# Crystals of three elements: effective electron mass, minimum direct gap and volume per atom

In the table below, 8 crystals of three elements are listed together with their effective electron mass, minimum direct gap and volume per atom, which were calculated with rev-vdW-DF2 using Quantum ESPRESSO.

| crystal | structure | electron mass (mₑ) | minimum direct gap (eV) | volume per atom (Å³) |
|---|---|---|---|---|
| GaBN2 | P-62m | 0.404 | 2.4 | 11.5 |
| W3MoTe8 | P-6m2 | 0.485 | 0.9 | 25.6 |
| ZnGeO2 | P4/nmm | 0.500 | 2.1 | 13.5 |
| Mo2Se3S | Imm2 | 0.604 | 1.1 | 19.9 |
| B2PN | Pmm2 | 0.650 | 1.6 | 12.5 |
| BaGeF4 | P4/nmm | 0.694 | 4.0 | 16.0 |
| Si3SnO6 | R3 | 1.406 | 1.9 | 13.2 |
| SbI3Cl8 | P-1 | 1.914 | 0.8 | 31.6 |

Crystals with a larger volume per atom mostly have a smaller minimum direct gap. BaGeF4 and B2PN run against this tendency. Although BaGeF4 has the larger volume per atom (16.0 Å³, compared with 12.5 Å³ for B2PN), its minimum direct gap of 4.0 eV is larger than the 1.6 eV of B2PN. Of the crystals listed, SbI3Cl8 has the largest volume per atom, at 31.6 Å³, and GaBN2 the smallest, at 11.5 Å³.